### Ionisation energy, electron affinity and band gap of films that contain arsenic

Each row of the table is one of 8 films that contain arsenic, and the columns give the ionisation energy, electron affinity and band gap. These numbers were not measured but calculated, with LAK in VASP. The atomic positions and cell shapes come from an earlier relaxation with r2SCAN.

| crystal | crystal structure | film | ionisation energy (eV) | electron affinity (eV) | band gap (eV) |
|---|---|---|---|---|---|
| RbAsF6(11-20) | R-3 | 11.4 Å | 10.0 | 3.38 | 6.61 |
| MgBe2As2(11-20) | P-3m1 | 7.5 Å | 5.0 | 3.46 | 1.54 |
| AlAs(10-10) | wurtzite | 10.4 Å | 5.6 | 3.52 | 2.12 |
| Al3AsPN(11-20) | P3m1 | 7.3 Å | 5.5 | 3.64 | 1.91 |
| GaIn4As5(11-20) | R3m | 8.5 Å | 5.2 | 3.84 | 1.38 |
| In3SbAsP(100) | Imm2 | 8.7 Å | 4.9 | 3.87 | 1.04 |
| InAs(110) | zinc blende | 17.2 Å | 5.2 | 4.18 | 0.99 |
| BAs(110) | zinc blende | 15.2 Å | 5.4 | 4.64 | 0.73 |

The crystal with the largest band gap is RbAsF6(11-20) (6.61 eV), and the one with the smallest band gap is BAs(110) (0.73 eV). In this table, a larger electron affinity mostly comes with a smaller band gap. We should read this as a tendency, since not every pair of crystals follows it. One exception is given by AlAs(10-10) and MgBe2As2(11-20), with values of electron affinity of 3.52 eV and 3.46 eV and values of band gap of 2.12 eV and 1.54 eV. Here the crystal with the larger electron affinity, AlAs(10-10), has the larger band gap.